Crystals that contain silicon: calculated density and volume per atom

For 10 crystals that contain silicon, we calculated the density and volume per atom with PBE, using the unnamed code, and the results are collected in the table below. No calculation is needed for the mean atomic mass, which follows from the formula of each crystal.

\begin{tabular}{lrrr}
\hline
crystal & density (g/cm³) & volume per atom (Å³) & mean atomic mass (u) \\
\hline
Si2B3 (Cm) & 2.8 & 10.57 & 18 \\
BeSi3 (Cu3Au type) & 3.0 & 12.79 & 23 \\
Mg3SiO (Pm-3m) & 2.6 & 15.05 & 23 \\
Sc3Si2 (R-3c) & 2.7 & 23.54 & 38 \\
CoSi2 (I4/mmm) & 5.3 & 12.04 & 38 \\
TiMoSi6 (Amm2) & 4.4 & 14.63 & 39 \\
SiBBr (P4/mmm) & 3.6 & 18.43 & 40 \\
Nb2SiO3 (P6/mmm) & 4.0 & 18.27 & 44 \\
Sr3Si2 (R-3c) & 2.7 & 38.77 & 64 \\
SiSnTeSe3 (P-6m2) & 3.6 & 39.12 & 85 \\
\hline
\end{tabular}

Among these crystals, SiSnTeSe3 has the largest volume per atom at 39.12 Å³, while Si2B3 has the smallest at 10.57 Å³. In general, the mean atomic mass is higher where the volume per atom is larger, although the trend is not strict. Compare Mg3SiO with CoSi2. The volume per atom is larger for Mg3SiO (15.05 Å³ against 12.04 Å³), but the mean atomic mass of Mg3SiO is lower (23 u against 38 u).